### Computed distance to the site's neighbours and change in volume per atom of point defects in crystals that contain sulfur

The table lists distance to the site's neighbours and change in volume per atom for 11 point defects in crystals that contain sulfur, all calculated with PBEsol in VASP.

```json
[
  {"crystal": "Mg2Zn2SeS3", "crystal structure": "Cm", "defect": "25% Ga, +1.6% biaxial strain in the (10-10) plane", "mean distance to neighbours (Å)": 2.4540, "change in volume (%)": 1.996},
  {"crystal": "Mg6SeS5", "crystal structure": "P3m1", "defect": "As-doped, cell of 48 atoms", "mean distance to neighbours (Å)": 2.5760, "change in volume (%)": 0.152},
  {"crystal": "MgIn2S4", "crystal structure": "I4_1/amd", "defect": "As-doped, cell of 28 atoms", "mean distance to neighbours (Å)": 2.6687, "change in volume (%)": 1.076},
  {"crystal": "Ti2CuS4", "crystal structure": "spinel", "defect": "Zr-doped, cell of 28 atoms", "mean distance to neighbours (Å)": 2.5350, "change in volume (%)": 1.687},
  {"crystal": "Na4CaCS", "crystal structure": "P-6m2", "defect": "Cl-doped, cell of 28 atoms", "mean distance to neighbours (Å)": 3.0438, "change in volume (%)": 2.286},
  {"crystal": "Sn2SeS3", "crystal structure": "Imm2", "defect": "Fe-doped, cell of 24 atoms", "mean distance to neighbours (Å)": 2.3432, "change in volume (%)": -3.060},
  {"crystal": "ZnAg2SnS4", "crystal structure": "I-4", "defect": "Pb-doped, cell of 32 atoms", "mean distance to neighbours (Å)": 2.5372, "change in volume (%)": 0.843},
  {"crystal": "Zn3CdS4", "crystal structure": "P-43m", "defect": "Bi-doped, cell of 32 atoms", "mean distance to neighbours (Å)": 2.7130, "change in volume (%)": 2.695},
  {"crystal": "PtSnS", "crystal structure": "P2_13", "defect": "25% I", "mean distance to neighbours (Å)": 2.7204, "change in volume (%)": 7.190},
  {"crystal": "CrCuS2", "crystal structure": "R3m", "defect": "Sn-doped, cell of 28 atoms", "mean distance to neighbours (Å)": 2.6535, "change in volume (%)": 2.998},
  {"crystal": "Zn4Se3S", "crystal structure": "Cm", "defect": "16.7% As", "mean distance to neighbours (Å)": 2.4025, "change in volume (%)": -0.316}
]
```

At the top of the range sits Cl-doped Na4CaCS, with a distance to the site's neighbours of 3.0438 Å. Fe-doped Sn2SeS3 is at the bottom with 2.3432 Å. On the whole, change in volume per atom and distance to the site's neighbours rise together. Where the change in volume per atom is larger, the distance to the site's neighbours is mostly larger too. Compared with As-doped Mg6SeS5, Mg2Zn2SeS3 with 25% Ga has a larger change in volume per atom, 1.996 % against 0.152 %, and nevertheless a smaller distance to the site's neighbours, 2.4540 Å against 2.5760 Å. Among the 4 crystals that contain selenium, the mean distance to the site's neighbours comes to 2.4439 Å, while the others have a mean of 2.6959 Å.